For this exercise we took 11 crystals that contain tantalum and calculated their mean nearest-neighbour distance, density and density of states near the Fermi level with SCAN, using VASP 6.6.1. The results are in the table. The mean atomic mass in the table was not a result of the calculations. It followed directly from the chemical formula.

| crystal | structure | mean nearest-neighbour distance (Å) | mean atomic mass (u) | density (g/cm³) | DOS within 0.2 eV of the Fermi level (states/eV per atom) |
|---|---|---|---|---|---|
| TaSi4C5 | P3m1 | 1.9099 | 35 | 5.308 | 0.261 |
| TaVSi | P4/nmm | 2.4831 | 87 | 9.437 | 0.696 |
| TaNbC2 | Pmm2 | 2.2561 | 74 | 10.806 | 0.777 |
| TaGa2Ni | I4/mmm | 2.6496 | 95 | 10.995 | 1.113 |
| TaNbC2 | P4/mmm | 2.2273 | 74 | 11.158 | 0.317 |
| TaVN2 | Pmm2 | 2.1347 | 65 | 11.164 | 0.075 |
| Ta2Mo3 | C2/m | 2.7045 | 130 | 13.264 | 0.520 |
| TaO | Pm-3m | 2.0976 | 98 | 13.288 | 0.261 |
| TaAg | P4/nmm | 2.7699 | 144 | 13.781 | 0.703 |
| Ta4CN3 | Pm-3m | 2.2000 | 97 | 15.163 | 0.405 |
| TaPt2 | I4/mmm | 2.7140 | 190 | 20.106 | 0.369 |

The mean atomic mass and the mean nearest-neighbour distance tended to move together. Crystals whose mean atomic mass was higher mostly had a mean nearest-neighbour distance that was larger. The trend did not hold for every pair. TaO had the higher mean atomic mass (98 u against 74 u), yet its mean nearest-neighbour distance (2.0976 Å) was smaller than that of TaNbC2 (Pmm2) (2.2561 Å). The tendency did not hold for Ta4CN3 and TaVSi either. Although Ta4CN3 had a higher mean atomic mass (97 u, compared with 87 u for TaVSi), its mean nearest-neighbour distance (2.2000 Å) was smaller than that of TaVSi (2.4831 Å). Of all the crystals, TaAg had the largest mean nearest-neighbour distance (2.7699 Å), while TaSi4C5 had the smallest (1.9099 Å).